Calculated band gaps of crystals of space group P3m1 that contain sulfur

We calculated the band gaps of 18 crystals of space group P3m1 that contain sulfur with LAK, using VASP, and collected the results in this table. Before these calculations, all structures had been relaxed with PBEsol. Unlike the other columns, the mean atomic mass is simply worked out from each formula.

```
crystal     band gap (eV)  mean atomic mass (u)
Mg3CdS4              3.25                    39
ScCuS2               1.19                    43
Ca4As2S              0.00                    49
CdCu3S4              0.00                    54
Zn6TeS5              1.00                    57
Zn4As2S              0.00                    63
MnCrTeS              0.00                    67
Zn7HgTe2S6           0.69                    69
CrCdTeS              0.00                    81
Cd5HgSeS5            1.17                    83
MgPbSeS              1.42                    86
ZnPbSeS              1.15                    96
Cd2TeS               0.68                    96
Zn3Hg3Se5S           0.23                   102
CdPbSeS              1.40                   108
CdHgTeS              0.00                   118
Hg2SeS               0.00                   128
Hg2TeS               0.00                   140
```

For the 3 crystals that contain lead, the mean band gap comes to 1.32 eV. The remaining crystals average 0.55 eV. There is no clear connection between the band gap and the mean atomic mass for these crystals.